### Exercise: band gap, electron affinity and ionisation energy for a set of films with (001) faces

Consider the following 7 films with (001) faces. Their band gap, electron affinity and ionisation energy were calculated using VASP 6.6.1 at the rSCAN level, and the results are given in the table. It should be borne in mind that the atomic positions and cell shapes come from a prior relaxation with r2SCAN.

| crystal | crystal structure | film | band gap (eV) | electron affinity (eV) | ionisation energy (eV) |
|---|---|---|---|---|---|
| InCl(001) | Cmcm | 11.2 Å | 1.98 | 3.286 | 5.27 |
| KHgSe(001) | C2/m | 7.2 Å | 1.16 | 2.385 | 3.54 |
| CsK2I3(001) | – | 12 Å, K at the surface | 4.07 | 1.899 | 5.96 |
| CsRb2I3(001) | – | 12 Å, Rb at the surface | 4.20 | 1.658 | 5.86 |
| CaCl2(001) | Pnnm | 6.2 Å | 5.38 | 1.499 | 6.88 |
| Li4HN(001) | I4_1/a | 12.3 Å | 1.17 | 1.373 | 2.54 |
| SrH2(001) | Pnma | 7.2 Å | 3.51 | 1.231 | 4.74 |

Of all the crystals listed, CaCl2(001) has the largest band gap (5.38 eV) and KHgSe(001) the smallest (1.16 eV). As a general tendency, where the band gap is larger, the ionisation energy is higher too. This does not hold for every pair. Although the band gap of CsRb2I3(001) (4.20 eV) is larger than that of CsK2I3(001) (4.07 eV), the ionisation energy of CsRb2I3(001) is lower: 5.86 eV against 5.96 eV.